This entry collects 10 crystals of space group Pmm2 that contain iodine. For each one, the lattice parameter a and lattice parameter b were calculated with r2SCAN, and the runs were done in VASP.

\begin{tabular}{lrr}
\hline
crystal & a (Å) & b (Å) \\
\hline
MgCuPI & 3.71 & 4.30 \\
MgNiPI & 3.76 & 4.27 \\
MgCoPI & 3.84 & 4.29 \\
MgZnPI & 4.13 & 4.32 \\
BaPbPI & 4.33 & 5.21 \\
CaMgAsI & 4.51 & 4.74 \\
BaCaPI & 4.77 & 4.97 \\
SrCaAsI & 4.89 & 4.98 \\
BaCaAsI & 4.92 & 5.09 \\
CsSnIBrCl & 5.83 & 5.98 \\
\hline
\end{tabular}

There is a general tendency for a larger lattice parameter b to go with a larger lattice parameter a. Do not expect it to hold for every pair. Compare BaPbPI with BaCaPI. The lattice parameter b is 5.21 Å for BaPbPI and 4.97 Å for BaCaPI, so BaPbPI has the larger lattice parameter b. Even so, its lattice parameter a is smaller: 4.33 Å against 4.77 Å. A mean lattice parameter a of 3.99 Å is found for the 5 crystals that contain magnesium, against 4.95 Å for the remaining ones.